For each of 14 crystals of three elements, the table gives formation energy, Young's modulus and magnetocrystalline anisotropy energy. The values come from calculations with PBEsol, carried out in the unnamed code.

| crystal | structure | formation energy (eV/atom) | Young's modulus (GPa) | magnetic anisotropy, positive for an easy axis (meV/atom) |
|---|---|---|---|---|
| Fe6Ge2B | P-62m | −0.23 | 232 | 0.011 |
| MnNiSn | P6_3/mmc | −0.09 | 129 | 0.047 |
| ZnFeCo2 | Heusler | −0.04 | 222 | 0.000 |
| Mn3Ge2Sn | P6/mmm | −0.14 | 220 | 0.070 |
| Mn4Co3Pd | P4/mmm | 0.03 | 253 | 0.035 |
| Mn4Co3Ni | P4/mmm | 0.04 | 266 | 0.000 |
| Mn4FeCo3 | P4/mmm | 0.04 | 284 | −0.011 |
| FeCu3S4 | P-43m | −0.31 | 58 | 0.000 |
| Mn3CdGe2 | P6/mmm | 0.08 | 156 | −0.023 |
| Al3FeNi4 | Cmmm | −0.49 | 165 | −0.040 |
| Al3Fe2Ni3 | Amm2 | −0.45 | 160 | 0.041 |
| Fe6Si2B | P-62m | −0.41 | 261 | 0.023 |
| FeCu3Se4 | P-43m | −0.20 | 46 | 0.000 |
| Cr2Pd5Pt | I4/mmm | −0.09 | 241 | 0.329 |

No clear relation between formation energy and magnetocrystalline anisotropy energy is seen in this table. The magnetocrystalline anisotropy energy is highest for Cr2Pd5Pt (0.329 meV/atom) and lowest for Al3FeNi4 (−0.040 meV/atom).